The 14 films that contain cadmium below are listed with their electron affinity, mean nearest-neighbour distance, band gap and ionisation energy, computed by PBEsol in Quantum ESPRESSO 7.5.

| crystal | crystal structure | film | electron affinity (eV) | mean nearest-neighbour distance (Å) | band gap (eV) | ionisation energy (eV) |
|---|---|---|---|---|---|---|
| CdHg4Te5(11-20) | R3m | 9.2 Å | 4.24 | 2.768 | 0.7 | 5.0 |
| CdPb3Te4(100) | C2/m | 14.6 Å | 3.39 | 2.980 | 0.8 | 4.2 |
| CdSnO3(001) | C2/m | 14.1 Å | 6.08 | 2.061 | 0.9 | 7.0 |
| CdPb4Te4S(11-20) | R3m | 8.8 Å | 3.85 | 2.879 | 0.9 | 4.8 |
| Cd2TeSe(11-20) | R3m | 6.7 Å | 4.01 | 2.642 | 1.4 | 5.4 |
| CdTe(11-20) | wurtzite | 11.5 Å | 3.88 | 2.777 | 1.5 | 5.3 |
| Cd3SeS2(010) | Imm2 | 6.3 Å | 4.17 | 2.492 | 1.5 | 5.7 |
| ZnCdTe2(110) | I-42d | 6.7 Å | 3.68 | 2.635 | 1.6 | 5.2 |
| Zn2Cd2TeSe3(010) | Cm | 6.3 Å | 3.82 | 2.485 | 1.8 | 5.6 |
| MgCd3Se2S2(010) | Cm | 6.3 Å | 3.99 | 2.481 | 1.9 | 5.9 |
| CdPbS2(11-20) | R-3m | 4.0 Å | 3.18 | 2.538 | 2.0 | 5.1 |
| Zn4CdSeS4(11-20) | R3m | 5.8 Å | 3.77 | 2.303 | 2.1 | 5.9 |
| Cd2SeS(11-20) | P3m1 | 4.2 Å | 3.77 | 2.480 | 2.2 | 6.0 |
| CdSe2O5(001) | C2/c | 5.2 Å | 3.35 | 1.764 | 3.3 | 6.7 |

The table shows a broad inverse relation between mean nearest-neighbour distance and ionisation energy: a larger mean nearest-neighbour distance usually accompanies a lower ionisation energy. A deviation: Cd2TeSe(11-20) has mean nearest-neighbour distance 2.642 Å and ionisation energy 5.4 eV, while CdPbS2(11-20) has mean nearest-neighbour distance 2.538 Å and ionisation energy 5.1 eV. Although the mean nearest-neighbour distance of Cd2TeSe(11-20) is larger, its ionisation energy is higher.